## Results for crystals of space group I-4m2: density, formation energy and volume per atom

Listed below are the density, formation energy and volume per atom of 9 crystals of space group I-4m2, as calculated with r2SCAN+rVV10 in VASP 6.6.1.

| crystal | density (g/cm³) | formation energy (eV/atom) | volume per atom (Å³) |
|---|---|---|---|
| LaNbSiGeO8 | 5.19 | -2.81 | 12.28 |
| Ge2CO2 | 5.32 | -0.80 | 11.81 |
| GeBi2S4 | 6.05 | -0.32 | 24.28 |
| GeSb2Te4 | 6.26 | 0.01 | 31.32 |
| GeBi2Se4 | 7.02 | -0.25 | 27.26 |
| GeBi2Te4 | 7.18 | -0.06 | 33.05 |
| TlAgTe2 | 8.05 | -0.04 | 29.25 |
| TaCoNiSi2 | 9.44 | -0.47 | 12.48 |
| AlCuAu2 | 13.40 | -0.25 | 15.01 |

On the whole, a larger volume per atom tends to come with a higher formation energy. An exception: LaNbSiGeO8 has a volume per atom of 12.28 Å³ and Ge2CO2 one of 11.81 Å³, so the volume per atom of LaNbSiGeO8 is larger. Even so, the formation energy of LaNbSiGeO8 (-2.81 eV/atom) is lower than that of Ge2CO2 (-0.80 eV/atom). Compare LaNbSiGeO8 and TaCoNiSi2: with a volume per atom of 12.28 Å³ and 12.48 Å³, they are very close, yet the formation energy is -2.81 eV/atom for one and -0.47 eV/atom for the other. Going down the group in the series GeBi2S4 -0.32 eV/atom, GeBi2Se4 -0.25 eV/atom, GeBi2Te4 -0.06 eV/atom, the formation energy rises at every step.